### Films with (001) faces that contain oxygen: calculated electron affinity and ionisation energy

For 10 films with (001) faces that contain oxygen, the table lists the electron affinity and ionisation energy as computed with PBE. I ran all calculations in CP2K.

```
crystal         crystal structure                    film  electron affinity (eV)  ionisation energy (eV)
MnO2(001)                    Pnma                   9.2 Å                     6.1                     6.8
KNa2AuO2(001)                Pnnm                   5.9 Å                     2.3                     3.2
Zr2Hf3O10(001)                  –  8 Å, Zr at the surface                     2.1                     5.1
HfTiO4(001)                  P2/c                   7.7 Å                     3.7                     6.1
YTaO4(001)                   P2_1                   5.4 Å                     1.0                     3.6
TeO2(001)              P2_12_12_1                  13.2 Å                     3.9                     6.8
MgGeO3(001)                  C2/m                  22.9 Å                     5.0                     6.3
GeSnO4(001)                P2_1/c                  10.3 Å                     6.1                     7.1
Li2HIO(001)                  Pnma                   9.9 Å                     2.0                     5.7
Ga2O3(001)                   C2/m                  22.9 Å                     6.0                     6.9
```

I find the highest ionisation energy for GeSnO4(001) and the lowest for KNa2AuO2(001), at 7.1 eV and 3.2 eV respectively. A higher ionisation energy mostly goes along with a larger electron affinity in this set. An exception is found for Li2HIO(001) and KNa2AuO2(001): the ionisation energy of Li2HIO(001) is higher (5.7 eV against 3.2 eV), yet its electron affinity is smaller (2.0 eV against 2.3 eV).